We calculated the minimum direct gap, lattice parameter a, formation energy and density of 6 crystals of space group P3m1 that contain iodine with rev-vdW-DF2, using Quantum ESPRESSO, and the results are listed below.

| crystal | minimum direct gap (eV) | a (Å) | formation energy (eV/atom) | density (g/cm³) |
|---|---|---|---|---|
| Ca3SnI8 | 2.2 | 4.4666 | -1.70 | 4.308 |
| CaPb2I6 | 2.3 | 4.5365 | -1.27 | 5.342 |
| CdPb2I6 | 2.0 | 4.4343 | -0.91 | 5.952 |
| ZnPb2I6 | 1.7 | 4.3436 | -0.83 | 5.935 |
| HgPb2I6 | 1.5 | 4.4726 | -0.77 | 6.262 |
| TiAsI | 0.8 | 3.7462 | -0.75 | 5.450 |

CaPb2I6 comes out on top in minimum direct gap, at 2.3 eV, while TiAsI sits at the bottom with 0.8 eV. Crystals with a larger minimum direct gap tend to have a lower formation energy, though not in every case. Compare CaPb2I6 with Ca3SnI8: CaPb2I6 has a larger minimum direct gap (2.3 eV versus 2.2 eV), and still its formation energy of -1.27 eV/atom is higher than the -1.70 eV/atom of Ca3SnI8. Here the minimum direct gap goes up at some steps and down at others as one element moves down its group: ZnPb2I6 1.7 eV, CdPb2I6 2.0 eV, HgPb2I6 1.5 eV.